# Calculated minimum direct gaps of crystals of space group C2

The table below lists the minimum direct gaps of 13 crystals of space group C2, as I calculated them with PBEsol in GPAW. For the structures I relied on a prior relaxation with PBE. The column with the mean atomic mass is taken from the formula, not from the calculations.

| crystal | minimum direct gap (eV) | mean atomic mass (u) |
|---|---|---|
| CdHgS2 | 0.787 | 94.28 |
| GePb2O6 | 0.362 | 64.78 |
| Zn2GeP2Br2 | 0.638 | 60.74 |
| SiSn2PbO8 | 1.045 | 50.06 |
| ScInN2 | 1.737 | 46.95 |
| Sb2AsPO8 | 3.477 | 39.78 |
| ScGaN2 | 1.763 | 35.67 |
| SiGe3O8 | 3.558 | 31.16 |
| LuB3O6 | 5.239 | 30.34 |
| Ti2GeO6 | 3.751 | 29.37 |
| ScAlN2 | 1.853 | 24.99 |
| AlInN2O8 | 3.298 | 24.82 |
| InB3O6 | 3.447 | 24.32 |

- The mean atomic mass and the minimum direct gap tend to move in opposite directions, with some exceptions.
- The tendency does not hold for LuB3O6 and InB3O6. The mean atomic mass of LuB3O6 is higher (30.34 u against 24.32 u), but its minimum direct gap (5.239 eV) is larger than that of InB3O6 (3.447 eV).
- Separating out the 8 crystals that contain oxygen gives a mean minimum direct gap of 3.022 eV for them and 1.356 eV for the rest.